**Table of crystals of space group P-3m1 that contain chlorine with lattice parameter a, Young's modulus and Poisson's ratio**

Here we collect lattice parameter a, Young's modulus and Poisson's ratio of 6 crystals of space group P-3m1 that contain chlorine, each value calculated with PET-OMAD-S using UPET 0.3.1.

| crystal | a (Å) | Young's modulus (GPa) | Poisson's ratio |
|---|---|---|---|
| NaAgCl2 | 3.94 | 32.0 | 0.3467 |
| Cs2BrCl | 4.97 | 14.9 | 0.3067 |
| CsRb2Cl3 | 5.58 | 26.3 | 0.2683 |
| Cs2RbCl3 | 5.67 | 25.9 | 0.2663 |
| Cs3BrCl2 | 5.83 | 24.0 | 0.2639 |
| Cs3Br2Cl | 5.91 | 22.9 | 0.2630 |

We find no exception: ranked by Poisson's ratio, the crystals stand in the reverse order of their ranking by lattice parameter a. Among these crystals, NaAgCl2 shows the highest Poisson's ratio (0.3467), while Cs3Br2Cl shows the lowest (0.2630).